All entries in the table below, the band gap, ionisation energy and electron affinity of 9 films that contain sulfur, are results of calculations with PBE performed in GPAW. Before these calculations, all structures were relaxed with PBEsol.

| crystal | crystal structure | film | band gap (eV) | ionisation energy (eV) | electron affinity (eV) |
|---|---|---|---|---|---|
| BaAg2S2(11-20) | P-3m1 | 4.3 Å | 1.355 | 3.9 | 2.5 |
| Sn2TeS(010) | Cm | 6.4 Å | 0.167 | 4.2 | 4.1 |
| Bi3SbTe3S3(010) | Cm | 4.2 Å | 1.702 | 4.8 | 3.1 |
| NaSnS2(11-20) | R-3m | 7.7 Å | 1.175 | 4.9 | 3.7 |
| Na2PS3(110) | C2/m | 5.6 Å | 2.957 | 5.0 | 2.0 |
| MgHg2Te2S(100) | Imm2 | 6.7 Å | 0.734 | 5.0 | 4.3 |
| CdZnS2(11-20) | R3m | 5.9 Å | 2.135 | 5.9 | 3.8 |
| SnS2(001) | Fd-3m | 10.3 Å | 0.934 | 6.0 | 5.0 |
| Mg4TeSeS2(11-20) | P3m1 | 4.2 Å | 3.248 | 6.3 | 3.0 |

Crystals with a larger band gap mostly show a smaller electron affinity, even if a few do not follow this pattern. A counterexample is provided by CdZnS2(11-20) and BaAg2S2(11-20). With a band gap of 2.135 eV, CdZnS2(11-20) lies above BaAg2S2(11-20) at 1.355 eV, but its electron affinity, at 3.8 eV, is larger than the 2.5 eV found for BaAg2S2(11-20).